**Crystals of three elements: mean nearest-neighbour distance, refractive index, elastic constant C33 and entropy at 298 K**

Calculated values of mean nearest-neighbour distance, refractive index, elastic constant C33 and entropy at 298 K are given for 6 crystals of three elements. All calculations were carried out in VASP at the PBEsol level.

```
crystal           mean nearest-neighbour distance (Å)  long-wavelength refractive index  C33 (GPa)  entropy at 298 K (J/(K·mol of atoms))
CsInSe2 (I4/mcm)                               2.8572                               2.4       73.2                                  46.19
SrMg2As2 (P-3m1)                               2.7701                               3.0       89.4                                  32.69
PbSb2O6 (P-31m)                                2.0702                               2.1      102.3                                  22.05
YScN2 (R3m)                                    2.1309                               2.6      217.5                                  19.17
LaVO4 (I4_1/amd)                               1.8373                               2.1      296.9                                  21.26
LuVO4 (I4_1/amd)                               1.7927                               2.1      316.9                                  20.39
```

The elastic constant C33 ranges from 73.2 GPa for CsInSe2 to 316.9 GPa for LuVO4. In general, a larger mean nearest-neighbour distance goes with a lower elastic constant C33 in this table, although the relation does not hold for every pair.

Against this tendency, the elastic constant C33 of YScN2 (217.5 GPa) is higher than that of PbSb2O6 (102.3 GPa), even though the mean nearest-neighbour distance of YScN2 (2.1309 Å) is larger than that of PbSb2O6 (2.0702 Å). When the table is divided into the 3 crystals that contain oxygen and the rest, mean values of the elastic constant C33 of 238.7 GPa and 126.7 GPa are found.